### Calculated density and mean nearest-neighbour distance for crystals that contain boron

This file covers 14 crystals that contain boron. Their density and mean nearest-neighbour distance are results of calculations with AM05 in ABINIT, not measured values. Unlike the other columns, the mean atomic mass is obtained from the formula alone.

| crystal | density (g/cm³) | mean atomic mass (u) | mean nearest-neighbour distance (Å) |
|---|---|---|---|
| NbB2 (P6/mmm) | 6.99 | 38.2 | 2.00 |
| ZrB2 (P6/mmm) | 6.22 | 37.6 | 2.06 |
| InBSbP (P3m1) | 5.38 | 69.6 | 2.20 |
| AlInBN3 (P3m1) | 5.14 | 32.4 | 1.76 |
| GaBSbP (P3m1) | 5.09 | 58.3 | 2.15 |
| AlGaBN3 (P3m1) | 4.47 | 24.9 | 1.73 |
| YAlBN3 (P3m1) | 4.20 | 28.1 | 1.79 |
| BN (rock salt) | 3.92 | 12.4 | 1.74 |
| BN (WC type) | 3.57 | 12.4 | 1.80 |
| BN (wurtzite) | 3.51 | 12.4 | 1.56 |
| SrB6 (Pm-3m) | 3.47 | 21.8 | 1.89 |
| ScAlBN3 (P3m1) | 3.42 | 20.8 | 1.76 |
| B2PN (R3m) | 3.18 | 16.7 | 1.68 |
| BP (zinc blende) | 3.00 | 20.9 | 1.96 |

Crystals with a higher density tend to have a higher mean atomic mass as well, although the relation is not strict. The tendency does not hold for BN (rock salt) and BP. Although the density of BN (rock salt) is higher (3.92 g/cm³ compared with 3.00 g/cm³), its mean atomic mass, 12.4 u, is lower than that of BP, 20.9 u. The volume per atom of BP is 11.6 Å³, compared with 5.3 Å³ for BN (rock salt). This difference outweighs the heavier atoms of BP, which is why BP is the less dense crystal. A second departure from the tendency appears in the comparison of BN (WC type) with ScAlBN3. Here BN (WC type) has the higher density (3.57 g/cm³ versus 3.42 g/cm³), whereas its mean atomic mass, 12.4 u, is lower than the 20.8 u computed for ScAlBN3. The atoms of ScAlBN3 take up more room than those of BN (WC type) (10.1 Å³ against 5.8 Å³ per atom). This is the reason ScAlBN3 is the less dense of the two, even though its atoms are heavier. AlInBN3 and GaBSbP differ little in the density, at 5.14 g/cm³ and 5.09 g/cm³, but their mean atomic mass, 32.4 u and 58.3 u, is distinctly different. Values of the density lie between 3.00 g/cm³, for BP, and 6.99 g/cm³, for NbB2. Separating the 8 crystals that contain nitrogen from the others gives mean values of the density of 3.93 g/cm³ and 5.03 g/cm³, respectively.